Below are calculated values of the band gap and density for 10 crystals that contain chlorine. The method throughout was PBEsol, run in GPAW. No calculation was needed for the mean atomic mass, which is fixed by the formula.

| crystal | mean atomic mass (u) | band gap (eV) | density (g/cm³) |
|---|---|---|---|
| RbNaLi2Cl6 (Pmm2) | 33.50 | 0.000 | 2.407 |
| Li6CoCl8 (Fm-3m) | 25.61 | 0.000 | 2.450 |
| CsNaICl (P4/mmm) | 79.56 | 3.398 | 3.096 |
| CsRbCl2 (P-3m1) | 72.32 | 4.891 | 3.192 |
| Cs2CrCl4 (I4/mmm) | 65.66 | 0.000 | 3.668 |
| KAgCl2 (P4/mmm) | 54.47 | 1.233 | 3.723 |
| NaAgCl2 (P4/mmm) | 50.44 | 1.131 | 4.035 |
| RbAgCl2 (P4/mmm) | 66.06 | 1.309 | 4.057 |
| CdCl2 (Pnnm) | 61.10 | 2.631 | 4.201 |
| CdPtCl6 (R-3) | 65.02 | 1.345 | 4.834 |

The band gap climbs steadily down the group in NaAgCl2 1.131 eV, KAgCl2 1.233 eV, RbAgCl2 1.309 eV, the rest of the formula staying the same. Where the band gap is larger, the mean atomic mass is mostly higher as well, though not in every case. It does not hold for KAgCl2 against Cs2CrCl4: band gap 1.233 eV against 0.000 eV, but mean atomic mass 54.47 u against 65.66 u, so the mean atomic mass of KAgCl2 is lower.

Measured band gaps are usually larger than those obtained with PBEsol.